We calculated the lattice parameter a, formation energy and density of states near the Fermi level of 11 crystals of space group I4/mmm that contain silicon with PBE, using the unnamed plane-wave code. The results are listed below. Unlike the other columns, the mean atomic mass is fixed by the formula alone.

| crystal | a (Å) | formation energy (eV/atom) | DOS within 0.2 eV of the Fermi level (states/eV per atom) | mean atomic mass (u) |
|---|---|---|---|---|
| CoNi2Si6 | 3.82 | -0.424 | 0.16 | 38.3 |
| Pt2Si | 3.97 | -0.717 | 0.25 | 139.4 |
| Co2NiSi6 | 3.80 | -0.458 | 0.26 | 38.3 |
| MnSi2 | 3.10 | -0.326 | 0.28 | 37.0 |
| NbSi2 | 3.28 | -0.456 | 0.31 | 49.7 |
| CoSi2 | 3.20 | -0.109 | 0.36 | 38.4 |
| Pd2Si | 3.98 | -0.621 | 0.42 | 80.3 |
| LaMn2Si2 | 4.01 | -0.550 | 0.62 | 61.0 |
| ZrSi2 | 3.29 | -0.393 | 0.81 | 49.1 |
| YScSi | 4.22 | -0.671 | 1.27 | 54.0 |
| SmHfSi | 4.21 | -0.490 | 3.08 | 119.0 |

The lattice parameter a and the formation energy tend to move in opposite directions: a larger lattice parameter a usually comes with a lower formation energy. SmHfSi and Pt2Si run counter to this tendency. The lattice parameter a of SmHfSi (4.21 Å) exceeds that of Pt2Si (3.97 Å), whereas the formation energy of SmHfSi (-0.490 eV/atom) is higher than that of Pt2Si (-0.717 eV/atom). Averaged over the 3 crystals that contain cobalt, the formation energy is -0.330 eV/atom. For the rest it is -0.528 eV/atom. The formation energy is highest for CoSi2, at -0.109 eV/atom, and lowest for Pt2Si, at -0.717 eV/atom.